Calculated maximum gap near the Fermi level and maximum atomic spin moment of point defects in crystals that contain cadmium

I calculated the maximum gap near the Fermi level and maximum atomic spin moment of 6 point defects in crystals that contain cadmium with LAK, using VASP, and collected the results in the table below. The geometries were relaxed with PBE in a separate step before I ran these calculations.

```
crystal     crystal structure                                      defect  max. gap near the Fermi level (eV)  max. spin moment of an atom (μB)
Mg2Zn3CdO6               P3m1                   N-doped, cell of 36 atoms                                0.96                               0.5
CdPtF6                    R-3                  In-doped, cell of 32 atoms                                1.36                               0.2
AlInCdO4                  R3m                Cd vacancy, cell of 27 atoms                                1.52                               0.4
Mg5CdO6                  C2/m  Mg vacancy (site 2 of 3), cell of 35 atoms                                3.66                               0.2
CsCdF3       cubic perovskite                Cd vacancy, cell of 34 atoms                                4.52                               0.1
CdF2                        –         Cd vacancy, sheet, cell of 35 atoms                                4.52                               0.2
```

The maximum atomic spin moment ranges from 0.1 μB for the Cd vacancy in CsCdF3 up to 0.5 μB for N-doped Mg2Zn3CdO6. I see a tendency for crystals with a larger maximum atomic spin moment to have a smaller maximum gap near the Fermi level, with some exceptions. Compare the Cd vacancy in AlInCdO4 with In-doped CdPtF6. With 0.4 μB against 0.2 μB, the Cd vacancy in AlInCdO4 has a larger maximum atomic spin moment, yet its maximum gap near the Fermi level of 1.52 eV is larger than the 1.36 eV of In-doped CdPtF6. I split the table into the 3 crystals that contain oxygen and the others. The mean maximum atomic spin moment is 0.4 μB for the first group and 0.2 μB for the second.